## A table of computed band gap and effective electron mass for crystals that contain lithium

This table gives computed band gap and effective electron mass for 11 crystals that contain lithium. The calculations used LDA as implemented in VASP. All structures had been relaxed with PBE before these calculations. The mean atomic mass is not a computed result. It follows directly from the chemical formula.

```
crystal	structure	band gap (eV)	electron mass (mₑ)	mean atomic mass (u)
LiScIr4O8	F-43m	1.144	0.96	67.77
Li2TaAsO6	R-3	2.546	0.68	36.57
Li2TaSbO6	R-3	2.808	0.64	41.26
Li2HgSi2O6	R-3	1.473	0.42	33.33
Na5LiS6	Amm2	0.569	0.35	26.19
Li2TaPO6	R-3	3.445	1.20	32.18
NaLiPdH4	I-4m2	1.808	0.39	20.05
Li2TaNbSe6	R3	0.325	0.33	76.16
LiInAg6O4	R-3m	0.652	0.33	69.41
LiAlIr4O8	F-43m	0.752	0.53	66.49
LiGaAsI	R3m	0.557	0.06	69.62
```

Crystals with a larger effective electron mass tend to have a larger band gap. The trend is not strict. An exception appears for LiScIr4O8 and Li2TaSbO6. Their effective electron masses are 0.96 mₑ and 0.64 mₑ, so the effective electron mass of LiScIr4O8 is larger. Their band gaps are 1.144 eV and 2.808 eV, so the band gap of LiScIr4O8 is smaller. The effective electron mass decreases monotonically in Li2TaPO6 1.20 mₑ, Li2TaAsO6 0.68 mₑ, Li2TaSbO6 0.64 mₑ, where one element goes down its group. These calculations do not show whether all of these crystals can be made. Some exist only on paper.